We calculated outward shift of the neighbours and maximum shift of a host atom for 12 niobium vacancies. The runs used MACE-MPA-0 in MACE. Results are in the table.

| crystal | crystal structure | defect | mean outward shift of neighbours (Å) | max. shift of a host atom (Å) |
|---|---|---|---|---|
| Nb2O5 | – | Nb vacancy (5-fold site), sheet, cell of 27 atoms | 0.48 | 2.03 |
| Nb4Co4Sn3Pb | P-43m | Nb vacancy (site 1 of 2), cell of 23 atoms | 0.15 | 0.15 |
| BaSrNb2O6 | Fm-3m | Nb vacancy, cell of 29 atoms | 0.15 | 0.49 |
| Nb2CO | Imm2 | Nb vacancy (next to 4 C and 2 O), cell of 35 atoms | 0.11 | 0.16 |
| ScNbInC | P6_3mc | Nb vacancy, cell of 31 atoms | 0.10 | 0.12 |
| NbN | WC type | Nb vacancy, cell of 53 atoms | 0.07 | 0.09 |
| NbC | I4/mmm | Nb vacancy, −0.8% biaxial strain in the (001) plane, cell of 31 atoms | 0.02 | 0.05 |
| Nb3Ge | Pm-3n | Nb vacancy, cell of 31 atoms | -0.01 | 0.16 |
| NbB2 | P6/mmm | Nb vacancy, cell of 23 atoms | -0.03 | 0.03 |
| NbMoB4 | P6/mmm | Nb vacancy, cell of 23 atoms | -0.04 | 0.05 |
| NbP | I4_1md | Nb vacancy, cell of 35 atoms | -0.05 | 0.06 |
| NbSi2 | P6_422 | Nb vacancy, cell of 26 atoms | -0.05 | 0.14 |

In most cases, a larger maximum shift of a host atom goes with a larger outward shift of the neighbours. The trend fails for the Nb vacancy in NbSi2 and the Nb vacancy in NbC. Of the two, the Nb vacancy in NbSi2 has the larger maximum shift of a host atom, at 0.14 Å against 0.05 Å. Yet its outward shift of the neighbours of -0.05 Å is smaller than the 0.02 Å of the Nb vacancy in NbC. Grouped by whether they contain oxygen: mean maximum shift of a host atom is 0.89 Å for the 3 that do and 0.09 Å for those that do not.